Results for crystals that contain scandium: mean nearest-neighbour distance, density and formation energy

I computed the mean nearest-neighbour distance, density and formation energy of 11 crystals that contain scandium at the LDA level with Quantum ESPRESSO 7.5, and the table below summarizes the values. I derived the mean atomic mass from the chemical formula, not from the calculations. Calculations of this kind cannot tell whether every crystal listed here can be synthesised, and some are known only as computed structures.

| crystal | mean nearest-neighbour distance (Å) | density (g/cm³) | formation energy (eV/atom) | mean atomic mass (u) |
|---|---|---|---|---|
| Sc3BN4 (P3m1) | 1.87 | 3.5 | −1.45 | 25 |
| Sc2TiSiO7 (Cm) | 1.76 | 3.5 | −3.60 | 25 |
| Y2ScAlN4 (Cmmm) | 2.20 | 5.2 | −1.75 | 38 |
| YScN2 (C2/m) | 2.28 | 5.4 | −2.15 | 40 |
| ScZnInO4 (R3m) | 2.00 | 5.7 | −2.50 | 41 |
| ScAlIn2N4 (Cmmm) | 2.16 | 6.8 | −0.85 | 45 |
| ScInN2 (Pmmn) | 2.22 | 6.8 | −1.15 | 47 |
| Sc3PbS4 (Pm-3m) | 2.66 | 5.2 | −1.55 | 59 |
| Sc2NiPd (Heusler) | 2.74 | 6.7 | −0.71 | 64 |
| ScAgSn (half-Heusler) | 2.75 | 7.1 | −0.54 | 91 |
| La2ScNb (Pmm2) | 3.14 | 7.0 | 0.37 | 104 |

Of the crystals in the table, La2ScNb has the largest mean nearest-neighbour distance (3.14 Å) and Sc2TiSiO7 the smallest (1.76 Å). As a rule, though with some exceptions, I find a larger mean nearest-neighbour distance for crystals whose mean atomic mass is higher. The tendency does not hold for ScZnInO4 and Y2ScAlN4. The mean atomic mass of ScZnInO4 is higher (41 u, against 38 u for Y2ScAlN4). Its mean nearest-neighbour distance is smaller (2.00 Å, against 2.20 Å).